### Crystals that contain fluorine: computed formation energy and band gap

The table lists formation energy and band gap for 13 crystals that contain fluorine, calculated at the vdW-DF-cx level with SIESTA.

| crystal | formation energy (eV/atom) | band gap (eV) |
|---|---|---|
| K2AgPdF6 (Fm-3m) | −2.1304 | 0.0 |
| GaCuF4 (R-3m) | −1.9547 | 0.0 |
| InCuF4 (R-3m) | −1.9843 | 0.0 |
| Cs2AgPdF6 (Fm-3m) | −2.2045 | 0.0 |
| Na2AgPdF6 (Fm-3m) | −1.9245 | 0.0 |
| Rb2AgPdF6 (Fm-3m) | −2.1648 | 0.0 |
| CsPbF3 (cubic perovskite) | −2.7055 | 2.9 |
| CsPbF3 (Amm2) | −2.6856 | 3.1 |
| CsPbF3 (I4/mcm) | −2.6866 | 3.1 |
| CsPbF3 (R3c) | −2.7191 | 3.4 |
| CaSnF6 (Fm-3m) | −3.0459 | 5.1 |
| KAl2TlF8 (Cmmm) | −3.4020 | 5.1 |
| LiAlF4 (P-43m) | −3.2950 | 7.0 |

In general, the formation energy is lower where the band gap is larger. Compare CsPbF3 (Amm2) with CsPbF3 (cubic perovskite): the band gap is 3.1 eV against 2.9 eV, while the formation energy is −2.6856 eV/atom against −2.7055 eV/atom, so the formation energy of CsPbF3 (Amm2) is higher despite its larger band gap. The formation energy ranges from −3.4020 eV/atom for KAl2TlF8 to −1.9245 eV/atom for Na2AgPdF6.

Whether all of these crystals can be made is beyond what such calculations show. A few exist only as computed structures.